Below are 12 crystals that contain aluminium. Their volume per atom, Grüneisen parameter and entropy at 298 K come from PBEsol calculations carried out in VASP.

| crystal | volume per atom (Å³) | Grüneisen parameter at 300 K | entropy at 298 K (J/(K·mol of atoms)) |
|---|---|---|---|
| Mg5Al3 (Amm2) | 19.7 | 1.744 | 30.20 |
| AlAg (NiAs type) | 16.2 | 2.317 | 35.63 |
| TiTaAl2 (Pmmm) | 16.0 | 1.460 | 26.80 |
| Al2Os (I4/mmm) | 13.8 | 1.688 | 23.02 |
| Al4CoRu3 (Im-3m) | 12.8 | 1.772 | 24.44 |
| InAlN2 (I-42d) | 12.7 | 0.748 | 16.51 |
| NbAlFe2 (Heusler) | 12.5 | 1.577 | 22.40 |
| BeAl2Rh3 (P-3m1) | 12.3 | 1.848 | 23.60 |
| Al3Co2Rh (P-3m1) | 11.9 | 1.769 | 22.94 |
| GaAlN2 (Cm) | 10.9 | 0.766 | 13.48 |
| GaAl3N4 (Cm) | 10.7 | 0.747 | 11.96 |
| BeAlNi2 (Heusler) | 10.3 | 1.730 | 23.00 |

Comparing any two crystals, the one with the larger volume per atom usually has the higher entropy at 298 K too. InAlN2 and BeAlNi2 go against this tendency: InAlN2 has the larger volume per atom (12.7 Å³ against 10.3 Å³), yet its entropy at 298 K, 16.51 J/(K·mol of atoms), is lower than that of BeAlNi2, 23.00 J/(K·mol of atoms). The 3 crystals that contain nitrogen have a mean entropy at 298 K of 13.98 J/(K·mol of atoms), the others one of 25.78 J/(K·mol of atoms). AlAg has the highest entropy at 298 K in the table, 35.63 J/(K·mol of atoms), and GaAl3N4 the lowest, 11.96 J/(K·mol of atoms).